### Computed density and volume per atom: crystals of space group I4_1/amd

The table lists the density and volume per atom of 6 crystals of space group I4_1/amd, as calculated with revPBE in VASP. Unlike the other columns, the mean atomic mass follows directly from the formula.

```
crystal,mean atomic mass (u),density (g/cm³),volume per atom (Å³)
Pt,195,18.65,17.4
Au,197,16.23,20.1
Co,59,8.49,11.5
Cu,64,7.75,13.6
HfSiO4,45,6.73,11.1
Ge,73,6.12,19.7
```

Of all crystals in the table, HfSiO4 has the smallest volume per atom (11.1 Å³) and Au the largest (20.1 Å³). When the crystals are compared by volume per atom, those with the larger values are mostly found to have a higher mean atomic mass too. This does not hold for every pair. Ge has a larger volume per atom than Pt (19.7 Å³ against 17.4 Å³), but a lower mean atomic mass (73 u against 195 u).